Here we compare mean nearest-neighbour distance and surface energy for 10 films that contain tin. The values come from calculations with SevenNet-l3i5, run in SevenNet.

```
crystal         crystal structure    film  mean nearest-neighbour distance (Å)  surface energy (J/m²)
FeRu2Sn(110)              Heusler   4.3 Å                                2.596                   1.32
SnGeSiC(11-20)               P3m1   5.6 Å                                2.046                   0.86
Ag3Sn(100)                   Pmmn   7.3 Å                                2.927                   0.52
CoSn(10-10)                P6/mmm   6.0 Å                                2.548                   1.28
Cd2SnO4(010)                 Pbam  10.0 Å                                2.131                   0.76
Zn2SnO4(010)                 Pbam  14.6 Å                                1.968                   0.41
Sc2Ni2Sn(100)              P4/mbm   7.1 Å                                2.574                   1.25
LaSn3(111)             Cu3Au type   5.6 Å                                3.126                   0.35
CuAuSn8(010)                 C222  12.2 Å                                2.790                   0.21
GeSn2C(11-20)                P3m1   5.9 Å                                2.211                   0.08
```

Of all the crystals here, LaSn3(111) has the largest mean nearest-neighbour distance. Its value is 3.126 Å. The smallest mean nearest-neighbour distance is that of Zn2SnO4(010), 1.968 Å. No clear link between mean nearest-neighbour distance and surface energy appears here.